The table lists effective electron mass and band gap for 9 crystals that contain titanium, calculated with PBEsol in Quantum ESPRESSO 7.5.

```
crystal      structure  electron mass (mₑ)  band gap (eV)
Ba3TiSn2O9      P4/mmm                0.25           1.56
Ba2CaTi3O9        Cmmm                0.56           1.80
Ba3ZrTi2O9       P-3m1                0.60           2.13
Sr4ZrTi3O12       Pmmm                0.61           2.05
CaTiO3            P4mm                0.64           2.22
Ti4Ni4Si3Ge      P-43m                0.87           0.76
La4Ti3O12          R-3                1.59           2.98
SrTiO3            I4/m                1.83           2.95
Hf3TiO8          P-43m                2.11           3.43
```

The effective electron mass ranges from 0.25 mₑ for Ba3TiSn2O9 to 2.11 mₑ for Hf3TiO8. Crystals with a larger band gap tend to have a larger effective electron mass as well, though not in every case.

A departure from this pattern is seen for Ba3ZrTi2O9 and Ti4Ni4Si3Ge. Their band gaps are 2.13 eV and 0.76 eV, so Ba3ZrTi2O9 has the larger band gap, but the effective electron masses are 0.60 mₑ and 0.87 mₑ, so the effective electron mass of Ba3ZrTi2O9 is smaller. The mean effective electron mass is 0.47 mₑ for the 3 crystals that contain barium and 1.27 mₑ for all other entries.